For 9 crystals that contain aluminium, the volume per atom and density listed here were calculated with RPBE+D4, using VASP 6.6.1. Mean atomic masses are taken from the formula rather than from the calculations.

```
crystal    structure  volume per atom (Å³)  density (g/cm³)  mean atomic mass (u)
AlN      zinc blende                 10.26             3.32                    20
LiAlH4        P4/mmm                 10.19             1.03                     6
TiAl3         I4/mmm                 15.37             3.48                    32
AlFe       CsCl type                 11.45             6.01                    41
AlNi3     Cu3Au type                 10.90             7.73                    51
AlSn         WC type                 24.00             5.04                    73
AlN        rock salt                  8.06             4.22                    20
AlNi       CsCl type                 11.58             6.14                    43
ScAl3     Cu3Au type                 16.58             3.15                    31
```

- A higher mean atomic mass is, for the most part, accompanied by a larger volume per atom.
- Against this tendency, AlNi3 has a higher mean atomic mass than ScAl3 (51 u against 31 u) but a smaller volume per atom (10.90 Å³ against 16.58 Å³).
- With 24.00 Å³, AlSn has the largest volume per atom in the table, and AlN (rock salt) has the smallest, at 8.06 Å³.